**Estimated Vickers hardness, density of states near the Fermi level and longitudinal speed of sound across a set of crystals that contain phosphorus**

I ran PBEsol calculations in VASP for 9 crystals that contain phosphorus, and the table gives the resulting estimated Vickers hardness, density of states near the Fermi level and longitudinal speed of sound.

| crystal | structure | estimated Vickers hardness (GPa) | DOS within 0.2 eV of the Fermi level (states/eV per atom) | longitudinal speed of sound (km/s) |
|---|---|---|---|---|
| InBSbP | P3m1 | 7 | 0.4 | 5.1 |
| InB2AsP2 | P3m1 | 6 | 0.2 | 5.7 |
| Al4AsPN2 | P-42m | 7 | 0.2 | 7.4 |
| GaInSbP | R3m | 5 | 0.2 | 4.4 |
| AlB3P4 | P3m1 | 13 | 0.1 | 9.3 |
| Al2GaPN2 | P3m1 | 9 | 0.1 | 7.5 |
| Al2PN | P-4m2 | 9 | 0.1 | 8.6 |
| Al2InPN2 | P3m1 | 8 | 0.1 | 6.8 |
| Ga2SbP | P3m1 | 6 | 0.1 | 4.7 |

AlB3P4 had the highest longitudinal speed of sound in the table (9.3 km/s), and GaInSbP had the lowest longitudinal speed of sound (4.4 km/s). There was a general tendency for a higher estimated Vickers hardness to go with a higher longitudinal speed of sound. InBSbP and InB2AsP2 did not fit this. The estimated Vickers hardness of InBSbP was higher (7 GPa against 6 GPa), but its longitudinal speed of sound was lower, 5.1 km/s against 5.7 km/s. The 5 crystals that contain aluminium had a mean longitudinal speed of sound of 7.9 km/s, against 5.0 km/s for the rest.